Band gap and surface energy of films that contain arsenic

Here are 12 films that contain arsenic. For each I give the band gap and surface energy as I calculated them at the PBE level with GPAW 26.7.0.

```
crystal	crystal structure	film	band gap (eV)	surface energy (J/m²)
VAs(001)	Pnma	12.5 Å	0.00	1.685
RuOsAs4(110)	P2/m	8.0 Å	0.00	1.260
Al2GaAs3(100)	Imm2	8.1 Å	1.15	0.655
Fe2As(100)	P4/nmm	5.5 Å	0.00	1.375
AlInSbAs(11-20)	R3m	8.8 Å	0.94	0.486
Al2InAs3(11-20)	P3m1	4.2 Å	1.83	0.471
Ga5InAs6(010)	Cm	18.6 Å	0.57	0.552
NiAs(10-10)	NiAs type	12.7 Å	0.00	0.784
Al3Ga2Sb2As3(010)	Cm	4.2 Å	1.58	0.455
Sb2As2Te3S3(010)	C2/m	8.0 Å	1.24	0.085
AlIn2As3(010)	Cc	19.2 Å	0.68	0.571
Al5AsP4(100)	I-4	13.2 Å	0.48	1.458
```

I get the highest surface energy for VAs(001) (1.685 J/m²) and the lowest surface energy for Sb2As2Te3S3(010) (0.085 J/m²). I see a general trend: a larger band gap usually comes with a lower surface energy.

Compare Al5AsP4(100) with NiAs(10-10). The band gap of Al5AsP4(100) is 0.48 eV, that of NiAs(10-10) 0.00 eV, but the surface energy of Al5AsP4(100), 1.458 J/m², is higher than that of NiAs(10-10), 0.784 J/m². If I take only the 3 crystals that contain antimony, the surface energy averages 0.342 J/m². The others average 0.979 J/m².